Selenium vacancies and their calculated gap between filled and empty levels, maximum shift of a host atom and outward shift of the neighbours

The table lists the gap between filled and empty levels, maximum shift of a host atom and outward shift of the neighbours of 12 selenium vacancies, calculated with GFN1-xTB in tblite 0.8.0.

```
crystal   crystal structure                                                                                 defect  gap between filled and empty levels (eV)  max. shift of a host atom (Å)  mean outward shift of neighbours (Å)
Ti3SnSe8                  –                                     Se vacancy (next to 3 Ti), sheet, cell of 35 atoms                                       0.0                           0.43                                 0.423
TiSe2                     –                                                    Se vacancy, sheet, cell of 35 atoms                                       0.0                           0.41                                 0.405
W2SeS3                 P3m1                                                           Se vacancy, cell of 23 atoms                                       0.3                           0.10                                −0.072
WSeS                  P-6m2                                                           Se vacancy, cell of 23 atoms                                       0.4                           0.10                                −0.073
WMoSe3S                P3m1                                             Se vacancy (site 2 of 3), cell of 23 atoms                                       0.2                           0.10                                −0.073
W2Se3S                 P3m1                                             Se vacancy (site 1 of 3), cell of 23 atoms                                       0.3                           0.10                                −0.075
WMoSe4                P-6m2  Se vacancy (next to 3 W), +0.75% biaxial strain in the (0001) plane, cell of 23 atoms                                       0.2                           0.11                                −0.081
ZrSeS                  Imma                                                           Se vacancy, cell of 23 atoms                                       0.2                           0.14                                −0.089
W3MoSeS7               P3m1                                                           Se vacancy, cell of 47 atoms                                       0.2                           0.17                                −0.103
WMoSeS3                P3m1                                             Se vacancy (next to 3 W), cell of 35 atoms                                       0.5                           0.17                                −0.135
PtSeS                     –                                                    Se vacancy, sheet, cell of 35 atoms                                       0.7                           0.28                                −0.192
PtSe2                     –                                                    Se vacancy, sheet, cell of 35 atoms                                       0.7                           0.30                                −0.226
```

A larger gap between filled and empty levels generally goes with a smaller outward shift of the neighbours in this set. The Se vacancy in WSeS and the Se vacancy in W3MoSeS7 depart from this tendency. The Se vacancy in WSeS has the larger gap between filled and empty levels (0.4 eV against 0.2 eV), yet its outward shift of the neighbours (−0.073 Å) is larger than that of the Se vacancy in W3MoSeS7 (−0.103 Å). The outward shift of the neighbours of the Se vacancy in Ti3SnSe8, 0.423 Å, is the largest outward shift of the neighbours in the set. At the other end lies the Se vacancy in PtSe2, with −0.226 Å.